## A table of maximum zone-centre phonon frequency without LO shift, formation energy and mean nearest-neighbour distance for crystals of space group P4/mmm

The table lists the maximum zone-centre phonon frequency without LO shift, formation energy and mean nearest-neighbour distance of 7 crystals of space group P4/mmm, calculated with SevenNet-0 in SevenNet 0.13.0. Unlike the other columns, the mean atomic mass needs no calculation. The formula gives it.

```
crystal    mean atomic mass (u)  max. phonon at Γ, no LO shift (cm⁻¹)  formation energy (eV/atom)  mean nearest-neighbour distance (Å)
SrCa6Pb                   66.91                                   155                       −0.15                                 3.64
SrCa6Sn                   55.85                                   162                       −0.18                                 3.59
SrCa6Ge                   50.09                                   169                       −0.12                                 3.53
Ca2MgSbN                  48.05                                   389                       −0.94                                 2.51
HfSn3O6                   63.06                                   739                       −1.89                                 2.22
Sr2CdPdO4                 57.26                                   668                       −1.57                                 2.16
Ba2LiScO4                 48.82                                   764                       −2.70                                 2.16
```

A rough rule holds in this set. A larger mean nearest-neighbour distance tends to come with a lower maximum zone-centre phonon frequency without LO shift. Treat it as a tendency only. The trend does not hold for every pair. Compare HfSn3O6 with Sr2CdPdO4. The mean nearest-neighbour distance of HfSn3O6 is 2.22 Å, that of Sr2CdPdO4 is 2.16 Å. But the maximum zone-centre phonon frequency without LO shift of HfSn3O6 is higher, at 739 cm⁻¹ against 668 cm⁻¹.